### Calculated maximum atomic spin moment, density of states near the Fermi level and surface energy of films with (001) faces

The table below lists the maximum atomic spin moment, density of states near the Fermi level and surface energy of 11 films with (001) faces. All values were calculated with PBEsol in VASP.

```
crystal,crystal structure,film,max. spin moment of an atom (μB),DOS within 0.2 eV of the Fermi level (states/eV per atom),surface energy (J/m²)
MnB(001),Pnma,6.1 Å,2.3,0.76,3.7
Co2Cu3(001),Immm,6.3 Å,1.8,1.42,3.2
Co2C(001),Pnnm,5.7 Å,1.0,1.29,3.1
Co(001),fcc,8.8 Å,1.8,1.18,2.9
MnFe2Co2(001),C2/m,13.3 Å,2.6,1.12,2.9
CoRh(001),C2/m,17.3 Å,1.9,1.61,2.7
Co2Si(001),Pnma,7.0 Å,1.1,1.08,2.6
Fe2CoNi(001),Cmcm,8.1 Å,2.9,0.86,2.3
Ni2Pt(001),Immm,15.5 Å,0.8,1.62,2.3
Mg2MnB6(001),C2/m,6.1 Å,2.4,0.40,2.0
Na2CdFeAs2(001),P-4m2,7.2 Å,3.0,0.73,0.2
```

The density of states near the Fermi level and the maximum atomic spin moment tend to move in opposite directions here: a higher density of states near the Fermi level usually comes with a smaller maximum atomic spin moment. CoRh(001) and Co2Si(001) go against this trend. CoRh(001) has the higher density of states near the Fermi level of the two (1.61 states/eV per atom against 1.08 states/eV per atom), yet its maximum atomic spin moment (1.9 μB) is larger than that of Co2Si(001) (1.1 μB). Of the crystals in the table, 3 contain manganese. Their mean density of states near the Fermi level is 0.76 states/eV per atom, while the others average 1.22 states/eV per atom.